**Calculated volume per atom and density for crystals of two elements**

The values below were calculated, not measured. They cover volume per atom and density for 8 crystals of two elements and were obtained with PBEsol+SOC in VASP 6.6.1. Unlike the other columns, the mean atomic mass followed directly from the formula.

```
crystal	structure	volume per atom (Å³)	mean atomic mass (u)	density (g/cm³)
KI	rock salt	42.97	83.00	3.2
RbBr	rock salt	40.17	82.69	3.4
TlBr	CsCl type	29.99	142.14	7.9
BaF2	fluorite	19.63	58.44	4.9
PtS2	CdI2 type	17.56	86.40	8.2
Zr2C	P6/mmm	15.70	64.82	6.9
MnO	rock salt	10.97	35.47	5.4
WC	rock salt	10.31	97.93	15.8
```

Where the volume per atom was larger, the density was mostly lower. TlBr and MnO did not fit the tendency. TlBr had the larger volume per atom, 29.99 Å³ against 10.97 Å³, and still the higher density, 7.9 g/cm³ against 5.4 g/cm³. Compared with MnO, the crystal TlBr had the larger volume per atom and still the higher density. This followed from density being mean atomic mass over volume per atom: the atoms of TlBr averaged 142.14 u and those of MnO 35.47 u. At the top of the range in volume per atom stood KI with 42.97 Å³, and at the bottom WC with 10.31 Å³.